For 15 crystals of space group I-42m, the Young's modulus and longitudinal speed of sound were calculated with PBEsol, using VASP 6.6.1, and are listed in the table.

| crystal | Young's modulus (GPa) | longitudinal speed of sound (km/s) |
|---|---|---|
| HfZnGa2N4 | 178.4 | 5.9 |
| MgZn2CdO4 | 92.1 | 5.7 |
| ZnCu2GeS4 | 94.4 | 5.5 |
| Al4SbAs3 | 91.8 | 5.5 |
| ZnGa2SiAs4 | 108.9 | 5.1 |
| ZnCu2SiSe4 | 79.2 | 4.6 |
| CdCu2SiSe4 | 67.6 | 4.3 |
| BeAg2PbS4 | 47.3 | 4.0 |
| K6ZnCdH10 | 29.8 | 3.9 |
| CdCu2SiTe4 | 60.3 | 3.8 |
| BaLi2GeSe4 | 47.9 | 3.7 |
| Cu2HgSiTe4 | 59.5 | 3.6 |
| AlCd2AgTe4 | 42.0 | 3.4 |
| Ag2HgSiTe4 | 40.0 | 3.2 |
| Au2HgSiTe4 | 43.1 | 3.1 |

Of all entries, Au2HgSiTe4 shows the lowest longitudinal speed of sound, 3.1 km/s, while HfZnGa2N4 shows the highest, 5.9 km/s. In most cases, a crystal whose longitudinal speed of sound is higher also has a higher Young's modulus. One exception is K6ZnCdH10. Its longitudinal speed of sound of 3.9 km/s is higher than the 3.6 km/s of Cu2HgSiTe4, but its Young's modulus, 29.8 GPa, is lower than that of Cu2HgSiTe4, 59.5 GPa.

Some of these crystals exist only on paper, and calculations of this kind do not show which of them can be made.